# Properties of films that contain gallium: electron affinity and minimum direct gap

In the following table, 9 films that contain gallium are compared by their electron affinity and minimum direct gap, as calculated with optB88-vdW in CP2K. Before these calculations, all structures had been relaxed using PBE.

| crystal | crystal structure | film | electron affinity (eV) | minimum direct gap (eV) |
|---|---|---|---|---|
| K3GaP2(110) | C2/c | 7.3 Å | 2.590 | 1.0 |
| AlGaB2N4(11-20) | P3m1 | 7.2 Å | 3.310 | 2.1 |
| AlGa4As5(11-20) | R3m | 4.1 Å | 3.651 | 1.8 |
| Al4GaSbAs4(11-20) | R3m | 4.1 Å | 3.655 | 2.0 |
| Al3Ga2SbAs4(11-20) | R3m | 4.1 Å | 3.829 | 1.8 |
| GaAs(110) | zinc blende | 10.2 Å | 4.267 | 0.8 |
| Ga2PN(11-20) | R3m | 7.1 Å | 4.639 | 1.0 |
| VGaC2(10-10) | P6_3mc | 5.7 Å | 4.860 | 0.8 |
| AlGaIn2N4(11-20) | P3m1 | 8.4 Å | 4.861 | 0.7 |

Of the crystals listed, AlGaB2N4(11-20) has the largest minimum direct gap, at 2.1 eV, and AlGaIn2N4(11-20) has the smallest, at 0.7 eV. A larger minimum direct gap tends to go with a smaller electron affinity, although the relation is not strict. Against this tendency, the electron affinity of Al4GaSbAs4(11-20) is larger than that of K3GaP2(110), 3.655 eV as opposed to 2.590 eV, even though Al4GaSbAs4(11-20) has the larger minimum direct gap of the two (2.0 eV as opposed to 1.0 eV). A mean minimum direct gap of 1.7 eV is found for the 5 crystals that contain aluminium, against 0.9 eV for all others in the table.